Calculated elastic constant C44 and minimum optical phonon frequency of crystals of space group R-3m

The table contains 11 crystals of space group R-3m. For each crystal it shows the elastic constant C44 and minimum optical phonon frequency, calculated with SevenNet-l3i5 in SevenNet 0.13.0.

```json
[
  {"crystal": "NiRuGe4", "C44 (GPa)": 5, "min. optical phonon at Γ (cm⁻¹)": 27.37},
  {"crystal": "LuTeF", "C44 (GPa)": 15, "min. optical phonon at Γ (cm⁻¹)": 29.22},
  {"crystal": "GaInSb2", "C44 (GPa)": 21, "min. optical phonon at Γ (cm⁻¹)": 31.58},
  {"crystal": "Li4In2SnPb", "C44 (GPa)": 8, "min. optical phonon at Γ (cm⁻¹)": 33.36},
  {"crystal": "Cu3Rh3Sn2", "C44 (GPa)": 3, "min. optical phonon at Γ (cm⁻¹)": 37.23},
  {"crystal": "BaHgS2", "C44 (GPa)": 2, "min. optical phonon at Γ (cm⁻¹)": 49.65},
  {"crystal": "InCu2N", "C44 (GPa)": 18, "min. optical phonon at Γ (cm⁻¹)": 70.74},
  {"crystal": "Zr2Hf2C3N", "C44 (GPa)": 144, "min. optical phonon at Γ (cm⁻¹)": 81.66},
  {"crystal": "FePd", "C44 (GPa)": 40, "min. optical phonon at Γ (cm⁻¹)": 102.58},
  {"crystal": "Hf8C5", "C44 (GPa)": 80, "min. optical phonon at Γ (cm⁻¹)": 104.56},
  {"crystal": "TiNbGe2", "C44 (GPa)": 99, "min. optical phonon at Γ (cm⁻¹)": 145.53}
]
```

Crystals with a higher elastic constant C44 mostly have a higher minimum optical phonon frequency as well. This is a tendency, not a strict rule. The tendency does not hold for LuTeF and BaHgS2. For LuTeF, the elastic constant C44 is 15 GPa and the minimum optical phonon frequency is 29.22 cm⁻¹. For BaHgS2, they are 2 GPa and 49.65 cm⁻¹. So LuTeF has the higher elastic constant C44 but the lower minimum optical phonon frequency. The tendency also fails for GaInSb2 and Cu3Rh3Sn2. GaInSb2 has the higher elastic constant C44 of the two (21 GPa and 3 GPa), yet the minimum optical phonon frequency of GaInSb2, 31.58 cm⁻¹, is lower than the 37.23 cm⁻¹ of Cu3Rh3Sn2.